For 15 crystals that contain aluminium, band gap, effective electron mass, density and volume per atom were calculated with AM05, using SIESTA. The table gives the results.

| crystal | band gap (eV) | electron mass (mₑ) | density (g/cm³) | volume per atom (Å³) |
|---|---|---|---|---|
| Al3As2P (P3m1) | 1.39 | 0.32 | 3.23 | 22.4 |
| Al6Cd4SO12 (I-43m) | 2.90 | 0.36 | 3.95 | 15.3 |
| AlIn2P3 (Imm2) | 1.44 | 0.11 | 4.04 | 23.9 |
| ScAlO3 (R-3c) | 3.97 | 2.00 | 4.21 | 9.5 |
| YScAl2O6 (R3) | 4.37 | 0.67 | 4.45 | 10.6 |
| LiAl2AgTe4 (I-4) | 1.89 | 0.17 | 4.63 | 30.4 |
| AlGa2As3 (Cm) | 0.68 | 0.05 | 4.64 | 23.3 |
| AlGa2SbAs2 (P1) | 0.50 | 0.04 | 4.83 | 25.1 |
| AlCoO3 (R-3) | 1.01 | 1.66 | 5.21 | 8.5 |
| AlGaO3 (R3c) | 3.66 | 0.32 | 5.21 | 9.2 |
| Al2GaInO6 (Cm) | 2.36 | 0.28 | 5.31 | 10.5 |
| ScAlGa3InN6 (Cm) | 1.73 | 0.20 | 5.33 | 12.5 |
| ScAl2In3N6 (P31m) | 1.39 | 0.20 | 5.35 | 13.6 |
| AlGaCu2O4 (P-3m1) | 1.33 | 0.51 | 5.68 | 10.5 |
| La5AlO9 (P3m1) | 2.36 | 0.91 | 6.35 | 15.1 |

30.4 Å³ for LiAl2AgTe4 is the largest volume per atom listed. The smallest is 8.5 Å³, for AlCoO3. Crystals with a larger effective electron mass mostly have a smaller volume per atom. Against the trend, La5AlO9 has a larger effective electron mass than AlGaO3, 0.91 mₑ against 0.32 mₑ, and a volume per atom that is larger, 15.1 Å³ against 9.2 Å³. Likewise, Al3As2P does not follow the rule when set against ScAlGa3InN6. Its effective electron mass is larger (0.32 mₑ against 0.20 mₑ), but its volume per atom is larger (22.4 Å³ against 12.5 Å³). Usually, AM05 gives band gaps smaller than those measured. These results say nothing about whether each crystal can be made. A few exist only on paper.